Point defects in crystals that contain zinc compared by change in volume per atom and distance to the site's neighbours

Below are 8 point defects in crystals that contain zinc with their change in volume per atom and distance to the site's neighbours, as calculated using GPAW with PBE.

```
crystal	crystal structure	defect	change in volume (%)	mean distance to neighbours (Å)
Zn2GeSnN4	Pc	12.5% C	1.038	2.07
Mg3ZnO4	Pm-3m	12.5% N	0.574	2.13
Zn5Hg3Se8	Pm	6.25% As	-0.289	2.50
ZnCdTeSe	P3m1	V-doped, cell of 32 atoms	0.696	2.64
ZnTe	wurtzite	25% Ga, +1% biaxial strain in the (0001) plane	2.995	2.79
Zn4Hg4SeS7	P3m1	14.3% Bi	4.319	2.93
ZnHg2SeS2	P3m1	12.5% Br	3.576	2.99
Zn7Ag3	P3m1	14.3% Sn	9.961	3.06
```

At the top of the distance to the site's neighbours range sits Zn7Ag3 with 14.3% Sn with 3.06 Å. At the bottom is Zn2GeSnN4 with 12.5% C with 2.07 Å. Where change in volume per atom is larger, distance to the site's neighbours is usually larger too. Compare Zn2GeSnN4 with 12.5% C with Zn5Hg3Se8 with 6.25% As. The change in volume per atom of Zn2GeSnN4 with 12.5% C is larger (1.038 % against -0.289 %), yet its distance to the site's neighbours (2.07 Å) is smaller than that of Zn5Hg3Se8 with 6.25% As (2.50 Å).